## Calculated distance to the site's neighbours and substitution energy of bismuth-doped crystals that contain selenium

The following values of distance to the site's neighbours and substitution energy were computed for 18 bismuth-doped crystals that contain selenium. All calculations were performed with PBE+D3(BJ) in VASP 6.6.1.

```
crystal	crystal structure	defect	mean distance to neighbours (Å)	substitution energy (eV)
Mo4SeS7	Pm	Bi-doped, cell of 24 atoms	2.626	6.1
WSeS	P-6m2	Bi-doped, cell of 24 atoms	2.645	5.2
WMoSe4	P-6m2	Bi-doped, +2.4% biaxial strain in the (0001) plane, cell of 24 atoms	2.762	4.8
W2Mo2Se7S	P3m1	Bi-doped, cell of 36 atoms	2.804	4.7
NbMoSe4	P-6m2	Bi-doped, cell of 24 atoms	2.783	4.2
HfSeS	P3m1	Bi-doped, cell of 45 atoms	2.858	4.1
Hf3Ta2Se4S6	P3m1	Bi-doped, cell of 45 atoms	3.045	2.5
WSnSeS3	P3m1	Bi-doped, −1% biaxial strain in the (0001) plane, cell of 24 atoms	2.887	2.0
GaInTeSe	P3m1	Bi-doped, cell of 32 atoms	2.878	1.9
Sn3SeS5	P3m1	Bi-doped, cell of 36 atoms	3.043	1.8
HfTiSe4	P-3m1	Bi-doped, cell of 24 atoms	2.930	1.8
Ti2Sn2SeS7	P3m1	Bi-doped, cell of 36 atoms	2.688	1.5
VWSe2S2	P-6m2	Bi-doped, cell of 24 atoms	2.889	1.4
GeSnSe3S	P3m1	Bi-doped, −1.6% biaxial strain in the (0001) plane, cell of 24 atoms	2.734	1.2
ZrSnSe4	P-3m1	Bi-doped, cell of 24 atoms	2.833	1.0
TiSn2Se6	P-3m1	Bi-doped, cell of 36 atoms	2.827	1.0
GeSn3Se8	P-3m1	Bi-doped, cell of 36 atoms	2.863	0.8
Se	P3_121	Bi-doped, cell of 27 atoms	2.753	0.0
```

Of the crystals listed, Bi-doped Hf3Ta2Se4S6 has the largest distance to the site's neighbours (3.045 Å), while Bi-doped Mo4SeS7 has the smallest distance to the site's neighbours (2.626 Å). When the distance to the site's neighbours is compared with the substitution energy, no consistent pattern is found for these crystals. A mean distance to the site's neighbours of 2.944 Å is obtained for the 3 crystals that contain hafnium, and one of 2.801 Å for the rest. A similar distance to the site's neighbours does not guarantee a similar substitution energy. For Bi-doped WMoSe4 and Bi-doped Se, the distance to the site's neighbours is 2.762 Å and 2.753 Å, but the substitution energy is 4.8 eV and 0.0 eV. The defect energies are for neutral defects, with atoms exchanged with the pure elements.